Crystals of space group Imm2: Fermi velocity and density of states near the Fermi level

We run PBE calculations in FLEUR MaX-R8.1 on 10 crystals of space group Imm2 and collect their Fermi velocity and density of states near the Fermi level in the table below. We don't relax the structures in these runs. That step uses PBEsol, a different method, and happens first. The mean atomic mass in the table doesn't come from the calculations. We get it straight from the formula.

```
crystal  mean atomic mass (u)  mean Fermi velocity (×10⁵ m/s)  DOS within 0.2 eV of the Fermi level (states/eV per atom)
ZrVN2                      43                            2.00                                                      0.538
VWN2                       66                            4.03                                                      0.497
Co2CuRu                    71                            2.21                                                      1.227
CoNiRu                     73                            2.53                                                      1.234
NbWC2                      75                            3.39                                                      0.565
TaMoC2                     75                            3.33                                                      0.587
WMoC2                      76                            5.45                                                      0.179
WMoN2                      77                            5.94                                                      0.515
TaWC2                      97                            3.35                                                      0.570
TiNiPt                    101                            3.19                                                      0.683
```

If we scan the Fermi velocity column, WMoN2 comes out on top and ZrVN2 ends up at the bottom. When the Fermi velocity goes up, the density of states near the Fermi level mostly goes down. Not every pair follows it. TaMoC2 has a Fermi velocity of 3.33 ×10⁵ m/s and ZrVN2 one of 2.00 ×10⁵ m/s, but the density of states near the Fermi level of TaMoC2 is 0.587 states/eV per atom, which is higher than the 0.538 states/eV per atom of ZrVN2.